### Calculated elastic constant C12, elastic constant C11 and Young's modulus of crystals that contain oxygen

The table that follows gathers 7 crystals that contain oxygen together with their elastic constant C12, elastic constant C11 and Young's modulus. The values are not measured but calculated, with AM05+U as implemented in VASP 6.6.1.

```
crystal            C12 (GPa)  C11 (GPa)  Young's modulus (GPa)
SiO2 (P4_2/mnm)        192.3      421.6                  512.5
TiO2 (P4_2/mnm)        182.8      270.1                  280.6
GeO2 (P4_2/mnm)        180.6      293.4                  330.9
ZrO2 (P4_2/mnm)        177.3      251.2                  247.7
SnO2 (P4_2/mnm)        161.9      233.5                  233.9
GaInCu2O4 (P-3m1)       83.8      183.9                  112.2
ScGaCu2O4 (P-3m1)       78.2      211.8                  129.1
```

On the whole, crystals with a higher elastic constant C11 also have a higher elastic constant C12, although the rule is not without exceptions. Consider GeO2 and TiO2. The elastic constant C11 is 293.4 GPa for GeO2 and 270.1 GPa for TiO2, so GeO2 has the higher elastic constant C11. Its elastic constant C12, however, is lower: 180.6 GPa, as against 182.8 GPa. Going down the group in the series SiO2 192.3 GPa, GeO2 180.6 GPa, SnO2 161.9 GPa, I find that the elastic constant C12 decreases at every step. Of the crystals in the table, SiO2 has the highest elastic constant C12, 192.3 GPa, and ScGaCu2O4 the lowest, 78.2 GPa.